Here we collect 6 crystals of space group R-3c and their birefringence and mean nearest-neighbour distance. Every value was calculated with PBEsol, using Quantum ESPRESSO.

```
crystal	birefringence, extraordinary less ordinary index	mean nearest-neighbour distance (Å)
GaBO3	-0.1098	1.504
ScBO3	-0.0965	1.530
AlF3	0.0036	1.810
GaF3	0.0101	1.899
LaGaO3	-0.0605	2.061
InF3	0.0141	2.073
```

On the whole, the birefringence and the mean nearest-neighbour distance go up together: a higher birefringence tends to come with a larger mean nearest-neighbour distance. AlF3 and LaGaO3 do not follow this. The birefringence of AlF3 is higher (0.0036 versus -0.0605), but its mean nearest-neighbour distance of 1.810 Å is smaller than the 2.061 Å of LaGaO3. Here is a series where one element moves down its group: AlF3 1.810 Å, GaF3 1.899 Å, InF3 2.073 Å. The mean nearest-neighbour distance rises at every step. The largest mean nearest-neighbour distance in the table belongs to InF3 (2.073 Å), the smallest mean nearest-neighbour distance to GaBO3 (1.504 Å).